What follows is a table of 12 films that contain tin together with their mean nearest-neighbour distance, density of states near the Fermi level, work function and surface energy. The values are not measured but calculated, using LDA as implemented in SIESTA 5.4.2.

| crystal | crystal structure | film | mean nearest-neighbour distance (Å) | DOS within 0.2 eV of the Fermi level (states/eV per atom) | work function (eV) | surface energy (J/m²) |
|---|---|---|---|---|---|---|
| ZnSnN2(11-20) | P-6m2 | 5.4 Å | 2.05 | 0.303 | 4.843 | 1.300 |
| AuSn(11-20) | NiAs type | 4.3 Å | 2.74 | 0.431 | 4.180 | 0.963 |
| Cu2AuSn3(110) | C2/m | 8.2 Å | 2.59 | 0.441 | 4.535 | 1.160 |
| GeSnSb2(110) | I-42d | 8.6 Å | 2.83 | 0.432 | 4.479 | 0.488 |
| Sc2Ni2Sn(100) | P4/mbm | 3.5 Å | 2.44 | 0.710 | 2.924 | 1.938 |
| Ni3Sn4(001) | C2/m | 10.2 Å | 2.52 | 0.576 | 4.353 | 1.310 |
| Ag3Sn(100) | Pmmn | 7.2 Å | 2.89 | 0.281 | 4.646 | 1.048 |
| CdSnAs2(11-20) | R-3m | 7.9 Å | 2.71 | 0.444 | 4.784 | 0.732 |
| Ni3Sn(0001) | P6_3/mmc | 4.2 Å | 2.44 | 1.425 | 4.783 | 2.012 |
| ZnSnSb2(11-20) | R3m | 6.7 Å | 2.69 | 0.518 | 4.911 | 0.620 |
| Zn2Ni3Sn2(001) | C2/m | 4.7 Å | 2.40 | 0.814 | 3.909 | 1.613 |
| Hf4ZnSn(010) | C2/m | 5.4 Å | 2.86 | 1.115 | 3.546 | 2.281 |

The densities of states near the Fermi level range from 0.281 states/eV per atom for Ag3Sn(100) up to 1.425 states/eV per atom for Ni3Sn(0001). The surface energy and the density of states near the Fermi level tend to go together: where the surface energy is higher, the density of states near the Fermi level is mostly higher as well. The tendency does not hold everywhere. Compared with ZnSnSb2(11-20), ZnSnN2(11-20) has the higher surface energy (1.300 J/m² against 0.620 J/m²) but a density of states near the Fermi level that is lower, 0.303 states/eV per atom against 0.518 states/eV per atom. The 4 crystals that contain nickel have a mean density of states near the Fermi level of 0.881 states/eV per atom, whereas the others average 0.496 states/eV per atom.